## Computed lattice parameter a, minimum optical phonon frequency and band gap for a set of crystals of space group P3m1 that contain selenium

For 8 crystals of space group P3m1 that contain selenium, the lattice parameter a, minimum optical phonon frequency and band gap were calculated with PBE+D3(BJ). The program used was SIESTA. The table below shows the results.

```
crystal      a (Å)  min. optical phonon at Γ (cm⁻¹)  band gap (eV)
Mg2SeS      4.1200                             57.9           2.87
Zn4SeS3     3.8451                             44.6           1.85
Zn2SeS      3.9219                             47.8           1.68
Mg2HgTe2Se  4.4897                             14.4           0.62
ZnHgSeS     4.1204                             28.1           0.43
Cd2HgSeS2   4.2288                             16.3           0.17
CdHgTeSe    4.4989                             17.4           0.00
Ga3InTeSe3  3.9353                             19.4           0.00
```

- If we take the 4 crystals that contain mercury, their average band gap is 0.30 eV. The remaining crystals average 1.60 eV.
- The band gap and the minimum optical phonon frequency tend to rise together: a larger band gap usually goes with a higher minimum optical phonon frequency.
- The tendency does not hold for Mg2HgTe2Se and Ga3InTeSe3. For Mg2HgTe2Se, the band gap is 0.62 eV and the minimum optical phonon frequency is 14.4 cm⁻¹. For Ga3InTeSe3, they are 0.00 eV and 19.4 cm⁻¹. So Mg2HgTe2Se has the larger band gap but the lower minimum optical phonon frequency.